The table below collects the formation energy and maximum atomic spin moment of 16 crystals of three elements, all of which were calculated with PBE in VASP 6.6.1.

| crystal | structure | formation energy (eV/atom) | max. spin moment of an atom (μB) |
|---|---|---|---|
| Co5NiAg6 | P3m1 | 0.29 | 1.86 |
| Mn2Cd2N | Cmmm | 0.11 | 3.03 |
| Cr3Cu6Au4 | P6_3/mmc | 0.11 | 3.34 |
| Fe6Ni5Pt | P4/mmm | -0.07 | 2.71 |
| Mg17Zn11Ni | Cm | -0.09 | 0.00 |
| Fe2Cu3Pt2 | I4/mmm | -0.10 | 2.85 |
| Mg3Ga7Fe2 | C2/c | -0.18 | 0.00 |
| Ca3Ga4Fe4 | I-43m | -0.24 | 1.80 |
| Y4CdNi | F-43m | -0.31 | 0.00 |
| V2NiB | I-4 | -0.37 | 0.01 |
| Ti3V5C4 | P3m1 | -0.45 | 0.73 |
| Ni9Si4B2 | I-42m | -0.46 | 0.00 |
| Mn3Co3S8 | R-3m | -0.54 | 2.86 |
| Ta3CrN4 | R-3m | -0.74 | 2.29 |
| MnCuO2 | P4/mmm | -0.96 | 4.11 |
| NdAlO3 | cubic perovskite | -3.19 | 2.86 |

The formation energy offers little guidance as to the maximum atomic spin moment here, since the two show no clear connection across the table. Within this set, Co5NiAg6 has the highest formation energy, at 0.29 eV/atom, whereas NdAlO3 has the lowest formation energy, at -3.19 eV/atom.